# A table of density and mean nearest-neighbour distance for crystals of three elements

The table below lists the density and mean nearest-neighbour distance of 9 crystals of three elements, all calculated with PBE+D3(BJ) in VASP.

```
crystal,density (g/cm³),mean nearest-neighbour distance (Å)
TaReS4 (P-6m2),7.7,2.4253
Sb3AsP4 (P1),5.3,2.4817
AlB7N8 (Fmm2),2.4,1.4757
WMoO4 (Cm),8.3,2.0354
Mg3ZnO4 (P4mm),2.9,1.9925
Bi4TeSe2 (C2/m),8.6,2.9926
GeSn2Se6 (P-31m),5.9,2.6260
VOF3 (P4_1),3.2,1.7290
LiGaO2 (P4mm),3.5,1.8969
```

- There is a general tendency for the mean nearest-neighbour distance to be larger where the density is higher.
- WMoO4 and Sb3AsP4 go against this tendency: with a density of 8.3 g/cm³, WMoO4 exceeds Sb3AsP4 (5.3 g/cm³) in this respect, yet its mean nearest-neighbour distance, 2.0354 Å, is smaller than that of Sb3AsP4, 2.4817 Å.
- Of all the crystals listed, Bi4TeSe2 has the largest mean nearest-neighbour distance (2.9926 Å) and AlB7N8 the smallest (1.4757 Å).